Crystals that contain thallium and their calculated effective hole mass and formation energy

The entries in the table are the effective hole mass and formation energy of 12 crystals that contain thallium, computed with PBE in GPAW.

```
crystal	structure	hole mass (mₑ)	formation energy (eV/atom)
Tl3BiSe3	R3m	0.886	-0.3493
Cs2TlBiBr6	Fm-3m	0.180	-1.3292
Tl2BrCl	P4mm	0.449	-0.9409
Cs2LaTlCl6	Fm-3m	0.624	-2.0179
Ga2Tl2Te3Se	Cmmm	0.531	-0.4114
CsTlPb2F6	R3	0.684	-2.2934
InTl2SbS4	P-42c	0.629	-0.2363
TlCu7O4	P2/m	1.237	-0.3866
Ga2Tl2Te3Se	Pma2	0.570	-0.4105
LaLuTl2S4	C2/m	0.405	-1.4817
KTiTlF6	P3m1	2.043	-2.9927
GaTlTeSe	Amm2	0.600	-0.4571
```

The formation energy ranges from -2.9927 eV/atom for KTiTlF6 to -0.2363 eV/atom for InTl2SbS4. Knowing the effective hole mass of a crystal in this table tells us little about its formation energy. With 0.624 mₑ and 0.629 mₑ, Cs2LaTlCl6 and InTl2SbS4 are close in effective hole mass, yet their formation energy is -2.0179 eV/atom and -0.2363 eV/atom respectively.